Electron affinity, ionisation energy and band gap across films with (010) faces

For 6 films with (010) faces, the electron affinity, ionisation energy and band gap given below were calculated at the PBEsol+U level using VASP 6.6.1. The structures used here are those obtained from an earlier relaxation with PBEsol.

<table>
<tr><th>crystal</th><th>crystal structure</th><th>film</th><th>electron affinity (eV)</th><th>ionisation energy (eV)</th><th>band gap (eV)</th></tr>
<tr><td>HfTiO4(010)</td><td>P2_1/m</td><td>5.8 Å</td><td>3.172</td><td>7.590</td><td>4.42</td></tr>
<tr><td>Zn3SeS2(010)</td><td>Imm2</td><td>11.6 Å</td><td>3.703</td><td>6.002</td><td>2.30</td></tr>
<tr><td>CdGeSnO4(010)</td><td>–</td><td>10 Å, Ge at the surface</td><td>4.522</td><td>6.036</td><td>1.51</td></tr>
<tr><td>MgCdSnO4(010)</td><td>–</td><td>10 Å, Mg at the surface</td><td>5.157</td><td>6.522</td><td>1.36</td></tr>
<tr><td>Cd2SnO4(010)</td><td>–</td><td>10 Å, Cd at the surface</td><td>5.263</td><td>5.967</td><td>0.70</td></tr>
<tr><td>SrFeCuO3(010)</td><td>Amm2</td><td>7.9 Å</td><td>3.476</td><td>4.091</td><td>0.62</td></tr>
</table>

Ionisation energy and band gap broadly go together in this set, with a higher ionisation energy usually matched by a larger band gap. MgCdSnO4(010) and Zn3SeS2(010) run against this tendency. The ionisation energy of MgCdSnO4(010) is higher (6.522 eV against 6.002 eV), yet its band gap is smaller (1.36 eV against 2.30 eV). Zn3SeS2(010) and Cd2SnO4(010) have nearly the same ionisation energy (6.002 eV and 5.967 eV) but clearly different values of band gap (2.30 eV and 0.70 eV). The largest band gap in the table belongs to HfTiO4(010) (4.42 eV). The smallest belongs to SrFeCuO3(010) (0.62 eV).